This table gives computed band gap on the k-point mesh, maximum atomic spin moment, volume per atom and formation energy for 9 crystals that contain calcium. The calculations used PBE+U as implemented in VASP 6.6.1. A gap below 0.1 eV counts as zero.

```
crystal      structure  gap on the k-point mesh (eV)  max. spin moment of an atom (μB)  volume per atom (Å³)  formation energy (eV/atom)
Ca6MnFe3O12         C2                          1.00                              4.23                  12.2                      −2.595
Ca3MnInO6         C2/c                          1.34                              3.80                  12.8                      −2.682
CaCr4O7           C2/c                          0.84                              2.97                  14.4                      −2.235
Ca2HfMnO6        Fm-3m                          2.31                              2.96                  12.1                      −3.099
Cs4CaNi3F12       R-3m                          5.73                              1.84                  17.5                      −2.925
Rb4CaNi3F12       R-3m                          5.75                              1.83                  16.3                      −2.926
CaV2Ni2O8          R-3                          3.25                              1.77                  11.9                      −2.190
BaCaV2O6          Cmcm                          0.40                              0.98                  12.0                      −2.864
Ca3CoBiO6         R-3c                          1.73                              0.00                  12.9                      −2.436
```

Ca6MnFe3O12 has the largest maximum atomic spin moment in the table, at 4.23 μB. Ca3CoBiO6 has the smallest, at 0.00 μB. The table gives no clear link between the maximum atomic spin moment and the band gap on the k-point mesh. We separate the 3 crystals that contain manganese from the rest. Their mean maximum atomic spin moment is 3.66 μB, against 1.56 μB for the others.